The following table holds calculated values of the maximum atomic spin moments for 8 crystals of three elements. The calculations were done with HSE03 in the unnamed plane-wave code. Structural relaxation had been carried out beforehand with rVV10. Unlike the other columns, the mean atomic mass follows from the formula and not from the calculations.

| crystal | mean atomic mass (u) | max. spin moment of an atom (μB) |
|---|---|---|
| RuPBr (P-6m2) | 70.6 | 3.07 |
| Hf3VS8 (P-3m1) | 70.2 | 1.13 |
| Mn2PI (P3m1) | 66.9 | 4.10 |
| MnPbCl6 (Pmma) | 59.4 | 4.05 |
| Mn2PBr (P3m1) | 55.2 | 4.03 |
| CrSBr (Pmmn) | 54.7 | 2.88 |
| Mn2PCl (P3m1) | 44.1 | 4.00 |
| FeClO (P2/c) | 35.8 | 3.88 |

The maximum atomic spin moment ranges from 1.13 μB for Hf3VS8 to 4.10 μB for Mn2PI. No clear tendency is found when the mean atomic mass is compared with the maximum atomic spin moment in this set. When one element is exchanged for heavier members of the same group, as in Mn2PCl 4.00 μB, Mn2PBr 4.03 μB, Mn2PI 4.10 μB, the maximum atomic spin moment rises at each step.